Gap between filled and empty levels, maximum atomic spin moment and distance to the site's neighbours in phosphorus-doped crystals

I calculated the gap between filled and empty levels, maximum atomic spin moment and distance to the site's neighbours of 6 phosphorus-doped crystals with r2SCAN in the unnamed code, and the table below lists the results.

| crystal | crystal structure | defect | gap between filled and empty levels (eV) | max. spin moment of an atom (μB) | mean distance to neighbours (Å) |
|---|---|---|---|---|---|
| Bi4Te3S3 | – | P-doped, sheet, cell of 20 atoms | 0.00 | 0.3 | 2.729 |
| Cd3SeS2 | I-4m2 | P-doped, cell of 30 atoms | 0.00 | 0.2 | 2.516 |
| CaLa2S4 | I-42d | P-doped, cell of 28 atoms | 0.43 | 0.5 | 3.122 |
| MgBe4Se4S | Imm2 | P-doped, cell of 50 atoms | 0.64 | 0.3 | 2.341 |
| BaZrO3 | cubic perovskite | P-doped, cell of 40 atoms | 0.64 | 0.5 | 2.440 |
| In2SeS2 | I4_1md | P-doped, cell of 40 atoms | 0.94 | 0.5 | 2.534 |

Where the gap between filled and empty levels is larger, the maximum atomic spin moment tends to be larger too, with some exceptions. An exception I find is P-doped MgBe4Se4S, whose gap between filled and empty levels (0.64 eV) is larger than that of P-doped CaLa2S4 (0.43 eV) while its maximum atomic spin moment (0.3 μB) is smaller than that of P-doped CaLa2S4 (0.5 μB).